The table lists ionisation energy and minimum direct gap for 6 films that contain oxygen, calculated with vdW-DF-C09 in SIESTA. Structures were relaxed beforehand with HSE06.

```
crystal	crystal structure	film	ionisation energy (eV)	minimum direct gap (eV)
Ba4P2O(110)	Cmce	6.5 Å	1.7	1.21
Ca2PtO4(100)	Pbam	11.4 Å	4.0	0.69
La2MgHfO6(11-20)	R-3	8.6 Å	5.7	3.76
ZnGeO3(100)	Pnma	10.1 Å	6.5	1.64
CaWO4(101)	I4_1/a	4.7 Å	7.0	5.14
TiO2(110)	Pbcn	7.0 Å	7.4	3.06
```

CaWO4(101) has the largest minimum direct gap (5.14 eV), Ca2PtO4(100) the smallest (0.69 eV). In most cases a larger minimum direct gap comes with a higher ionisation energy. Not every pair follows this. For Ba4P2O(110) the minimum direct gap is 1.21 eV, for Ca2PtO4(100) it is 0.69 eV, yet the ionisation energy of Ba4P2O(110), at 1.7 eV, is lower than the 4.0 eV of Ca2PtO4(100).